This table gathers calculated values of the bulk modulus, density, mean nearest-neighbour distance and maximum zone-centre phonon frequency without LO shift for 13 crystals of space group Imma. All of them come from PET-OMat-S calculations run in UPET.

| crystal | bulk modulus (GPa) | density (g/cm³) | mean nearest-neighbour distance (Å) | max. phonon at Γ, no LO shift (cm⁻¹) |
|---|---|---|---|---|
| PtSnSe4 | 34.88 | 6.59 | 2.5718 | 219.69 |
| LuCoRh | 131.58 | 11.69 | 2.6473 | 268.13 |
| ScFeRh | 109.38 | 7.27 | 2.6140 | 314.48 |
| GeSeS | 43.79 | 4.67 | 2.4998 | 319.99 |
| PdReS4 | 38.44 | 5.84 | 2.3871 | 351.43 |
| SiGePb | 46.14 | 6.05 | 2.5155 | 362.90 |
| WSnS4 | 32.35 | 5.03 | 2.4513 | 363.72 |
| NbCoCu | 179.09 | 8.96 | 2.5356 | 366.86 |
| TaNbV | 178.93 | 10.55 | 2.7459 | 367.44 |
| TaCoCu | 188.98 | 12.74 | 2.5278 | 375.07 |
| TiZnNiO4 | 161.15 | 5.12 | 1.9864 | 669.51 |
| ZnCoSiO4 | 166.83 | 5.06 | 1.8695 | 718.79 |
| FeCoB2 | 271.54 | 7.19 | 1.9572 | 736.41 |

- For most pairs of crystals in the table, the one whose bulk modulus is higher also has the higher maximum zone-centre phonon frequency without LO shift.
- Not every pair fits the tendency. The bulk modulus of LuCoRh (131.58 GPa) is higher than that of WSnS4 (32.35 GPa), but the maximum zone-centre phonon frequency without LO shift of LuCoRh, 268.13 cm⁻¹, is lower than the 363.72 cm⁻¹ found for WSnS4.
- If the crystals that contain sulfur are taken separately, their 3 values of bulk modulus average 38.19 GPa, whereas the others average 146.85 GPa.